In the table, 11 films that contain hydrogen are listed together with their electron affinity, band gap and ionisation energy, obtained from HSE06@PBE calculations performed in GPAW. These calculations start from structures relaxed with a different method, PBEsol.

| crystal | crystal structure | film | electron affinity (eV) | band gap (eV) | ionisation energy (eV) |
|---|---|---|---|---|---|
| Li2HCl(11-20) | R-3m | 11.6 Å | 1.5 | 4.639 | 6.141 |
| Mg2OsH6(111) | Fm-3m | 7.6 Å | 1.5 | 4.454 | 5.939 |
| NaHO(010) | P2_1/m | 8.4 Å | 1.3 | 4.308 | 5.647 |
| Na2LiH3S3(100) | – | 11 Å, Li at the surface | 2.3 | 4.215 | 6.499 |
| NaHS(100) | – | 11 Å, Na at the surface | 1.7 | 4.101 | 5.755 |
| Na4H3F(110) | P4/mmm | 4.7 Å | 0.9 | 4.096 | 4.979 |
| Zr3Si3H2N6F4(010) | – | 7 Å, H at the surface | 2.4 | 3.964 | 6.390 |
| Sr2MgH5Br(10-10) | – | 9 Å, Br at the surface | 2.0 | 3.231 | 5.186 |
| RbH(110) | rock salt | 6.3 Å | 0.9 | 2.877 | 3.769 |
| Sr2MgH6(10-10) | – | 9 Å, H at the surface | 1.1 | 2.422 | 3.475 |
| Si4H(111) | – | 13 Å, H-capped, H at the surface | 3.5 | 1.600 | 5.096 |

Of the crystals listed, Na2LiH3S3(100) has the highest ionisation energy, 6.499 eV, and Sr2MgH6(10-10) has the lowest ionisation energy, 3.475 eV. A broad positive relation between band gap and ionisation energy is observed: a larger band gap mostly goes with a higher ionisation energy. Compare NaHO(010) and Zr3Si3H2N6F4(010): the band gap is larger for NaHO(010) (4.308 eV against 3.964 eV), whereas the ionisation energy of NaHO(010) is lower (5.647 eV against 6.390 eV). This does not follow the tendency. Li2HCl(11-20) and Na2LiH3S3(100) likewise depart from the tendency. The band gap of Li2HCl(11-20) is larger (4.639 eV versus 4.215 eV), but its ionisation energy of 6.141 eV is lower than the 6.499 eV obtained for Na2LiH3S3(100).